## Crystals that contain germanium: density, formation energy and volume per atom

Listed below are 8 crystals that contain germanium with their density, formation energy and volume per atom, as computed with PBEsol in GPAW 26.7.0. The mean atomic mass is not a result of the calculations. It follows from the chemical formula.

```
crystal,structure,density (g/cm³),formation energy (eV/atom),volume per atom (Å³),mean atomic mass (u)
Ge3Pb,Cm,6.583,0.16,26.809,106.3
Pd3PtSiGe3,Pm,10.085,-0.55,15.649,95.0
InGe,zinc blende,5.481,0.29,28.397,93.7
ScNbGe4,I422,6.410,-0.24,18.495,71.4
ZrPd3Si3Ge,Pm,7.623,-0.53,15.450,70.9
Ba2GePbO6,P4/mmm,7.742,-1.97,13.951,65.0
Cu8Si3Ge,I4mm,7.169,0.00,12.841,55.4
SiGe,zinc blende,3.898,0.03,21.453,50.4
```

- Crystals with a higher formation energy generally have a lower density.
- Ge3Pb and ScNbGe4 are one exception. Ge3Pb has the higher formation energy of the two, 0.16 eV/atom compared with -0.24 eV/atom, while its density, 6.583 g/cm³, is higher than that of ScNbGe4, 6.410 g/cm³.
- The highest and lowest values of the density are those of Pd3PtSiGe3 (10.085 g/cm³) and SiGe (3.898 g/cm³).